Calculated longitudinal speed of sound and Debye temperature of crystals that contain tungsten

The values in the table come from PBEsol calculations in SIESTA 5.4.2 and give the longitudinal speed of sound and Debye temperature of 14 crystals that contain tungsten.

| crystal | structure | longitudinal speed of sound (km/s) | elastic Debye temperature (K) |
|---|---|---|---|
| WSe3 | P-1 | 3.645 | 237.2 |
| TaW | CsCl type | 4.495 | 274.6 |
| Zn4WO7 | F-43m | 5.963 | 356.9 |
| ReW3 | Immm | 5.351 | 382.4 |
| CaWO3 | cubic perovskite | 6.284 | 402.7 |
| WSi | WC type | 5.624 | 419.0 |
| WO | Pm-3m | 5.877 | 429.7 |
| SrWO3 | cubic perovskite | 6.165 | 450.5 |
| BaWO3 | cubic perovskite | 6.090 | 469.0 |
| WP | WC type | 6.075 | 473.0 |
| WMoO6 | Amm2 | 6.617 | 477.3 |
| WN | WC type | 6.353 | 519.8 |
| WSiGe | I4mm | 6.261 | 526.8 |
| WSi2 | I4/mmm | 7.064 | 616.0 |

- The longitudinal speed of sound is highest for WSi2, at 7.064 km/s, and lowest for WSe3, at 3.645 km/s.
- The Debye temperature and the longitudinal speed of sound largely go together: a higher Debye temperature usually comes with a higher longitudinal speed of sound.
- The tendency does not hold for WP and CaWO3. With 473.0 K against 402.7 K, WP has the higher Debye temperature, yet its longitudinal speed of sound is lower: 6.075 km/s against 6.284 km/s.
- The series CaWO3 6.284 km/s, SrWO3 6.165 km/s, BaWO3 6.090 km/s differs only in one element, taken from successive rows of one group, and the longitudinal speed of sound falls throughout.